Point defects in crystals that contain silicon: maximum shift of a host atom and defect formation energy

The values below are calculated, not measured. They give the maximum shift of a host atom and defect formation energy of 9 point defects in crystals that contain silicon, from PET-OMat-S runs in UPET.

```json
[
  {"crystal": "Si5Ge6Sn", "crystal structure": "Cm", "defect": "Sn-on-Si antisite (site 4 of 5), cell of 36 atoms", "max. shift of a host atom (Å)": 0.182, "defect formation energy (eV)": 0.213},
  {"crystal": "Si3C", "crystal structure": "P3m1", "defect": "Si vacancy (next to 1 C), cell of 35 atoms", "max. shift of a host atom (Å)": 0.477, "defect formation energy (eV)": -0.044},
  {"crystal": "TiSi", "crystal structure": "Pnma", "defect": "Ti vacancy, cell of 31 atoms", "max. shift of a host atom (Å)": 0.125, "defect formation energy (eV)": 3.030},
  {"crystal": "SnGeSiC", "crystal structure": "R3m", "defect": "Ge interstitial, cell of 29 atoms", "max. shift of a host atom (Å)": 1.122, "defect formation energy (eV)": 3.810},
  {"crystal": "Ni2RuSi6", "crystal structure": "Immm", "defect": "Ru interstitial, cell of 37 atoms", "max. shift of a host atom (Å)": 0.166, "defect formation energy (eV)": -0.833},
  {"crystal": "Sc2Pt3Si2", "crystal structure": "Pbam", "defect": "Pt-on-Si antisite, cell of 28 atoms", "max. shift of a host atom (Å)": 0.372, "defect formation energy (eV)": 1.242},
  {"crystal": "TaSiC2", "crystal structure": "R3m", "defect": "Li interstitial, cell of 29 atoms", "max. shift of a host atom (Å)": 0.608, "defect formation energy (eV)": -0.030},
  {"crystal": "Nb3WSi8", "crystal structure": "Immm", "defect": "Nb vacancy (site 1 of 2), cell of 35 atoms", "max. shift of a host atom (Å)": 0.062, "defect formation energy (eV)": 4.375},
  {"crystal": "LaIrSi3", "crystal structure": "I4mm", "defect": "Ir-on-Si antisite (5-fold site), cell of 25 atoms", "max. shift of a host atom (Å)": 0.075, "defect formation energy (eV)": -0.117}
]
```

For these crystals, the defect formation energy and the maximum shift of a host atom do not seem to be related. The defect formation energy ranges from -0.833 eV for the Ru interstitial in Ni2RuSi6 to 4.375 eV for the Nb vacancy in Nb3WSi8.

The defect energies refer to neutral defects. Atoms that are added or removed come from or go to the pure elements.